## Maximum atomic spin moment and gap between filled and empty levels for a set of point defects in crystals that contain barium

All maximum atomic spin moment and gap between filled and empty levels values in the following table come from HSE06 calculations in the unnamed plane-wave code. The table covers 17 point defects in crystals that contain barium. For the structures themselves I relied on a prior relaxation with r2SCAN.

```json
[
  {"crystal": "Ba2ZnAsN", "crystal structure": "P2_1/m", "defect": "N interstitial, cell of 31 atoms", "max. spin moment of an atom (μB)": 0.218, "gap between filled and empty levels (eV)": 1.2},
  {"crystal": "BaY2O4", "crystal structure": "spinel", "defect": "Ba vacancy, cell of 27 atoms", "max. spin moment of an atom (μB)": 0.497, "gap between filled and empty levels (eV)": 1.4},
  {"crystal": "Ba2CoO4", "crystal structure": "Pnma", "defect": "Pt-doped, cell of 28 atoms", "max. spin moment of an atom (μB)": 3.039, "gap between filled and empty levels (eV)": 0.0},
  {"crystal": "BaHfN2", "crystal structure": "P4/nmm", "defect": "Si-doped, cell of 32 atoms", "max. spin moment of an atom (μB)": 0.344, "gap between filled and empty levels (eV)": 0.0},
  {"crystal": "BaWO4", "crystal structure": "I4_1/a", "defect": "Rb-doped, cell of 24 atoms", "max. spin moment of an atom (μB)": 0.198, "gap between filled and empty levels (eV)": 0.2},
  {"crystal": "BaGeB2O6", "crystal structure": "R-3", "defect": "Ga-doped, cell of 70 atoms", "max. spin moment of an atom (μB)": 0.084, "gap between filled and empty levels (eV)": 0.3},
  {"crystal": "BaNiO2", "crystal structure": "Cmcm", "defect": "Cu-doped, cell of 32 atoms", "max. spin moment of an atom (μB)": 0.650, "gap between filled and empty levels (eV)": 2.6},
  {"crystal": "Ba3ZnN2O", "crystal structure": "P4/mmm", "defect": "Ge-doped, cell of 28 atoms", "max. spin moment of an atom (μB)": 0.183, "gap between filled and empty levels (eV)": 0.0},
  {"crystal": "Ba2LaRuO6", "crystal structure": "P-1", "defect": "Co-doped, cell of 40 atoms", "max. spin moment of an atom (μB)": 1.946, "gap between filled and empty levels (eV)": 1.6},
  {"crystal": "BaSi2", "crystal structure": "Pnma", "defect": "Ti-doped, cell of 24 atoms", "max. spin moment of an atom (μB)": 1.271, "gap between filled and empty levels (eV)": 0.0},
  {"crystal": "BaO2", "crystal structure": "I4/mmm", "defect": "Si-doped, cell of 24 atoms", "max. spin moment of an atom (μB)": 0.181, "gap between filled and empty levels (eV)": 1.6},
  {"crystal": "Ba3In2SeO5", "crystal structure": "P4/mmm", "defect": "P-doped, cell of 44 atoms", "max. spin moment of an atom (μB)": 0.751, "gap between filled and empty levels (eV)": 0.0},
  {"crystal": "Ba2CaMoO6", "crystal structure": "I4/m", "defect": "O vacancy (6-fold site), cell of 29 atoms", "max. spin moment of an atom (μB)": 0.501, "gap between filled and empty levels (eV)": 0.0},
  {"crystal": "BaTe2O6", "crystal structure": "Cmcm", "defect": "K-doped, cell of 36 atoms", "max. spin moment of an atom (μB)": 0.153, "gap between filled and empty levels (eV)": 1.3},
  {"crystal": "Ba2ZrTiO6", "crystal structure": "Pmm2", "defect": "V-doped, cell of 40 atoms", "max. spin moment of an atom (μB)": 0.769, "gap between filled and empty levels (eV)": 2.9},
  {"crystal": "Ba3MgTaNbO9", "crystal structure": "P3m1", "defect": "Nb interstitial, cell of 31 atoms", "max. spin moment of an atom (μB)": 1.353, "gap between filled and empty levels (eV)": 1.1},
  {"crystal": "Ba2ZrO4", "crystal structure": "I4/mmm", "defect": "V-doped, cell of 35 atoms", "max. spin moment of an atom (μB)": 0.855, "gap between filled and empty levels (eV)": 3.2}
]
```

In this table, gap between filled and empty levels and maximum atomic spin moment are not related in any clear way. The largest maximum atomic spin moment in the table belongs to Pt-doped Ba2CoO4 (3.039 μB), the smallest to Ga-doped BaGeB2O6 (0.084 μB).